# Films that contain titanium compared by density of states near the Fermi level and work function

Below are calculated values of density of states near the Fermi level and work function for 12 films that contain titanium. The calculations used r2SCAN in VASP. Structures were relaxed beforehand with PBE.

```json
[
  {"crystal": "ZrTi2N3(010)", "crystal structure": "Immm", "film": "6.6 Å", "DOS within 0.2 eV of the Fermi level (states/eV per atom)": 0.41, "work function (eV)": 2.586},
  {"crystal": "ZrTiC2(11-20)", "crystal structure": "R-3m", "film": "8.0 Å", "DOS within 0.2 eV of the Fermi level (states/eV per atom)": 0.35, "work function (eV)": 3.713},
  {"crystal": "TiTaNiRu(110)", "crystal structure": "–", "film": "9 Å, Ni at the surface", "DOS within 0.2 eV of the Fermi level (states/eV per atom)": 1.00, "work function (eV)": 4.140},
  {"crystal": "Ti4NbN5(100)", "crystal structure": "I4/m", "film": "13.5 Å", "DOS within 0.2 eV of the Fermi level (states/eV per atom)": 0.43, "work function (eV)": 2.873},
  {"crystal": "TiSiGe(110)", "crystal structure": "F222", "film": "4.3 Å", "DOS within 0.2 eV of the Fermi level (states/eV per atom)": 0.38, "work function (eV)": 3.860},
  {"crystal": "Ti2O3(0001)", "crystal structure": "R-3c", "film": "7.0 Å", "DOS within 0.2 eV of the Fermi level (states/eV per atom)": 1.25, "work function (eV)": 3.328},
  {"crystal": "ZrTiN(100)", "crystal structure": "Pmn2_1", "film": "7.9 Å", "DOS within 0.2 eV of the Fermi level (states/eV per atom)": 0.76, "work function (eV)": 3.038},
  {"crystal": "TiNbO4(010)", "crystal structure": "Cmmm", "film": "3.4 Å", "DOS within 0.2 eV of the Fermi level (states/eV per atom)": 0.37, "work function (eV)": 5.324},
  {"crystal": "TiPd(001)", "crystal structure": "Pmma", "film": "9.8 Å", "DOS within 0.2 eV of the Fermi level (states/eV per atom)": 1.06, "work function (eV)": 4.014},
  {"crystal": "ZrTiMo2Si4(100)", "crystal structure": "–", "film": "8 Å, Zr at the surface", "DOS within 0.2 eV of the Fermi level (states/eV per atom)": 0.58, "work function (eV)": 3.801},
  {"crystal": "HfTiC2(10-10)", "crystal structure": "R-3m", "film": "4.6 Å", "DOS within 0.2 eV of the Fermi level (states/eV per atom)": 0.78, "work function (eV)": 3.661},
  {"crystal": "Ti2Pd3(001)", "crystal structure": "Cmcm", "film": "4.6 Å", "DOS within 0.2 eV of the Fermi level (states/eV per atom)": 0.83, "work function (eV)": 4.371}
]
```

Knowing the work function of a crystal in this table says little about its density of states near the Fermi level.